Computed bulk moduli for crystals that contain aluminium

For 11 crystals that contain aluminium, the bulk moduli were calculated with LDA, using the unnamed plane-wave code. The results are given in the following table. The column for the mean atomic mass was determined by the formula of each compound, not by the calculations.

| crystal | structure | bulk modulus (GPa) | mean atomic mass (u) |
|---|---|---|---|
| AlCl3 | C2/m | 19 | 33.33 |
| Sc3Al | Pm-3m | 72 | 40.46 |
| ScAl | Cmcm | 81 | 35.97 |
| Al12W | Im-3 | 99 | 39.05 |
| ZrAl | Cmcm | 118 | 59.10 |
| Zr2AlC | P6_3/mmc | 137 | 55.36 |
| CuAl | Pm-3m | 140 | 45.26 |
| PtAl2 | fluorite | 145 | 83.01 |
| TaAl3 | I4/mmm | 145 | 65.47 |
| Al3Pt2 | P-3m1 | 174 | 94.22 |
| AlPd | P2_13 | 178 | 66.70 |

The bulk modulus and the mean atomic mass tended to rise together: where the bulk modulus was higher, the mean atomic mass was usually higher as well. A comparison of CuAl and ZrAl gave a contrary result: CuAl had a higher bulk modulus (140 GPa, against 118 GPa for ZrAl), but its mean atomic mass was lower (45.26 u, against 59.10 u). The bulk modulus was highest for AlPd, at 178 GPa, and lowest for AlCl3, at 19 GPa.